Each row gives one of 6 crystals of space group Fm-3m, with the formation energy and volume per atom calculated with SCAN+rVV10 in VASP 6.6.1.

```
crystal,formation energy (eV/atom),volume per atom (Å³)
HfVF6,-3.7379,16.36
Ba2YSbO6,-3.0847,14.85
Ba2LaSbO6,-2.9867,16.07
SnF3,-2.5394,20.39
PbF3,-2.1909,22.44
Cd6Mo,0.1406,20.94
```

Of the crystals listed, PbF3 has the largest volume per atom, at 22.44 Å³, and Ba2YSbO6 the smallest, at 14.85 Å³. A larger volume per atom mostly goes with a higher formation energy. One exception is HfVF6. It has a larger volume per atom than Ba2YSbO6, 16.36 Å³ against 14.85 Å³, but a lower formation energy, -3.7379 eV/atom against -3.0847 eV/atom.